### Calculated electron affinity, minimum direct gap and ionisation energy for films that contain cadmium

Using VASP at the HSE06 level, we computed the electron affinity, minimum direct gap and ionisation energy of 8 films that contain cadmium. The table collects these results. Before the calculations, all structures were relaxed with a different method, LDA.

| crystal | crystal structure | film | electron affinity (eV) | minimum direct gap (eV) | ionisation energy (eV) |
|---|---|---|---|---|---|
| Cd2Pb3S5(001) | – | 15 Å, Cd at the surface | 4.8 | 1.2 | 4.962 |
| CdO(110) | zinc blende | 10.6 Å | 5.1 | 1.5 | 6.570 |
| CdHgTeS(11-20) | P3m1 | 8.7 Å | 4.0 | 1.9 | 5.929 |
| Cd3Te2Se(11-20) | P3m1 | 8.9 Å | 3.6 | 2.3 | 5.850 |
| Cd2TeS(11-20) | P3m1 | 8.6 Å | 3.6 | 2.5 | 6.050 |
| CdS(001) | rock salt | 16.2 Å | 4.4 | 2.5 | 5.582 |
| CdHgSeS(11-20) | P3m1 | 4.2 Å | 3.5 | 2.8 | 6.240 |
| CdTe(110) | zinc blende | 4.5 Å | 3.0 | 2.8 | 5.782 |

No crystal in the table exceeds CdO(110) in electron affinity (5.1 eV), and none falls below CdTe(110) (3.0 eV). In most cases, the crystal with the larger minimum direct gap has the smaller electron affinity.

Compare CdS(001) with Cd3Te2Se(11-20). Although CdS(001) has the larger minimum direct gap of the two (2.5 eV against 2.3 eV), its electron affinity of 4.4 eV is larger than the 3.6 eV of Cd3Te2Se(11-20). The 4 crystals that contain tellurium have a mean electron affinity of 3.5 eV, the others one of 4.5 eV.